Calculations with CHGNet 0.3.0 in the chgnet package gave the lattice parameter a and density shown here. The set covers 10 crystals of the CsCl type. The mean atomic mass was not computed in these runs. It is set by the composition.

| crystal | mean atomic mass (u) | a (Å) | density (g/cm³) |
|---|---|---|---|
| WMo | 140 | 3.177 | 14.5 |
| RuGe | 87 | 3.049 | 10.2 |
| FeRu | 78 | 2.948 | 10.2 |
| RuSi | 65 | 2.938 | 8.5 |
| ZrV | 71 | 3.327 | 6.4 |
| AlNi | 43 | 2.886 | 5.9 |
| YZn | 77 | 3.587 | 5.5 |
| BaCd | 125 | 4.297 | 5.2 |
| SrCd | 100 | 4.076 | 4.9 |
| CaCd | 76 | 3.864 | 4.4 |

Top of the range in lattice parameter a: BaCd, 4.297 Å. Bottom: AlNi, 2.886 Å. In most cases, where the lattice parameter a is larger, the density is lower. Not all pairs follow the trend. WMo has a larger lattice parameter a than AlNi (3.177 Å vs. 2.886 Å). Its density is higher, though: 14.5 g/cm³ vs. 5.9 g/cm³.